Longitudinal speed of sound, Debye temperature and heat capacity at 300 K of crystals that contain niobium

For 12 crystals that contain niobium, the longitudinal speed of sound, Debye temperature and heat capacity at 300 K were calculated with PET-OMAD-S. The program used was UPET. The table below shows the results. The column with the mean atomic mass was not calculated. It is obtained from the formula of each crystal.

```
crystal,structure,longitudinal speed of sound (km/s),elastic Debye temperature (K),mean atomic mass (u),isobaric heat capacity at 300 K (J/(K·mol of atoms))
TaNb3,Fm-3m,4.1,180.4,115,24
Nb3W,Fm-3m,4.4,229.2,116,24
NbFeBi,half-Heusler,4.6,293.8,119,24
Nb3Ir,Pm-3n,5.2,352.0,118,24
NbZn3,Cu3Au type,5.3,397.9,72,24
Nb3Os,Pm-3n,5.3,366.1,117,24
Nb3VFe4Sb4,P-43m,5.5,360.0,87,23
TaNbP2,Pc,6.0,445.9,84,22
Ta2NbB6,R-3m,7.0,662.6,58,17
NbAl3,I4/mmm,7.0,565.4,43,23
NbB,Cmcm,7.7,684.5,52,19
ZrNb3C4,Pm-3m,7.8,653.4,52,19
```

The longitudinal speed of sound and the Debye temperature tend to rise together: a higher longitudinal speed of sound usually goes with a higher Debye temperature. Compare Nb3VFe4Sb4 and NbZn3. Nb3VFe4Sb4 has the higher longitudinal speed of sound, 5.5 km/s against 5.3 km/s. Its Debye temperature, however, is lower: 360.0 K against 397.9 K. Of all crystals in the table, ZrNb3C4 has the highest longitudinal speed of sound and TaNb3 the lowest.